**The maximum zone-centre phonon frequency without LO shift and transverse speed of sound of crystals of space group P-43m**

With PET-OMat-S in UPET 0.3.1, the maximum zone-centre phonon frequency without LO shift and transverse speed of sound were calculated for 8 crystals of space group P-43m, and the table collects the results.

```
crystal      max. phonon at Γ, no LO shift (cm⁻¹)  transverse speed of sound (km/s)
Mg3Ag2Te4                                  244.11                             1.261
Mg3Ag2Se4                                  268.44                             1.645
Mg3Ag2S4                                   313.01                             2.083
Mg4Se3S                                    311.22                             2.338
Zr4Co4Sb3P                                 263.22                             3.272
Nb4Co4SiGe3                                334.11                             3.470
Al3InN4                                    676.46                             4.793
B4PN3                                     1127.09                             8.739
```

As a tendency, crystals whose maximum zone-centre phonon frequency without LO shift is higher also have a higher transverse speed of sound. A counterexample is Mg3Ag2S4, whose maximum zone-centre phonon frequency without LO shift of 313.01 cm⁻¹ is higher than the 263.22 cm⁻¹ of Zr4Co4Sb3P, while its transverse speed of sound, 2.083 km/s, is lower than the 3.272 km/s found for Zr4Co4Sb3P. In the table, the highest maximum zone-centre phonon frequency without LO shift belongs to B4PN3 (1127.09 cm⁻¹) and the lowest maximum zone-centre phonon frequency without LO shift to Mg3Ag2Te4 (244.11 cm⁻¹).